We ran SCAN calculations in GPAW 26.7.0 for 7 crystals that contain gallium. The table shows the resulting minimum direct gaps. The structures used here come from an earlier relaxation with HSE06, which is another method. The mean atomic mass is taken from the formula. It is not a result of the calculations.

```
crystal           mean atomic mass (u)  minimum direct gap (eV)
Ga2TeSe2 (P1)                     85.0                     1.48
GaCuO2 (R-3m)                     41.3                     2.17
GaBN2 (P-4m2)                     27.1                     4.11
AlGaCu2Te4 (I-4)                  91.8                     0.90
AlGaCu2S4 (I-4)                   44.0                     1.63
GaInS2 (R3m)                      62.2                     1.52
AlGaCu2Se4 (I-4)                  67.5                     0.90
```

The mean minimum direct gap is 1.14 eV for the 3 crystals that contain aluminium. It is 2.32 eV for the remaining crystals. Compare the minimum direct gap and mean atomic mass columns. Mostly, where the minimum direct gap is larger, the mean atomic mass is lower. Take Ga2TeSe2 and AlGaCu2Se4. The minimum direct gap of Ga2TeSe2 is larger (1.48 eV vs. 0.90 eV), but its mean atomic mass is higher (85.0 u vs. 67.5 u). This goes against the trend.